Using UPET with PET-MAD-S 1.6+D3(BJ), the volume per atom and density were calculated for each of 16 crystals that contain lithium, and the table records the results. Calculations of this kind did not show whether all of these crystals can be made, and some of them exist only on paper.

| crystal | structure | volume per atom (Å³) | density (g/cm³) |
|---|---|---|---|
| LiNbO3 | R-3c | 10.5 | 4.7 |
| Li2LuYF8 | I-4 | 11.5 | 5.2 |
| Li3BiS3 | R3c | 19.3 | 4.0 |
| NaLi2Sc3N3Cl3 | Cm | 14.5 | 3.1 |
| NaLiIn4Ag2S8 | C2 | 24.2 | 4.1 |
| LiMoBiO6 | Imma | 15.7 | 4.8 |
| Li2TaNbO6 | R3 | 10.3 | 6.2 |
| NaLiNb2O6 | R3 | 11.2 | 4.6 |
| LiAuIBr | P3m1 | 28.7 | 5.9 |
| LiAgCl2 | Pmn2_1 | 22.8 | 3.4 |
| LiCuBr2 | P-4m2 | 22.3 | 4.3 |
| LiSbS2 | P4/mmm | 19.5 | 4.1 |
| LiBiBr4 | R-3m | 27.7 | 5.3 |
| Li6La2SeC2S | Cm | 14.9 | 4.2 |
| LiZnPS4 | I-4 | 20.8 | 2.6 |
| Li4AsH | I4_1/a | 14.6 | 2.0 |

Reading down the column, we found the largest volume per atom for LiAuIBr (28.7 Å³) and the smallest volume per atom for Li2TaNbO6 (10.3 Å³). Comparing the columns for density and volume per atom revealed no clear tendency in either direction. The density was computed as the mean atomic mass divided by the volume per atom. The factor 1.6605 converted the ratio from u per Å³ to g/cm³.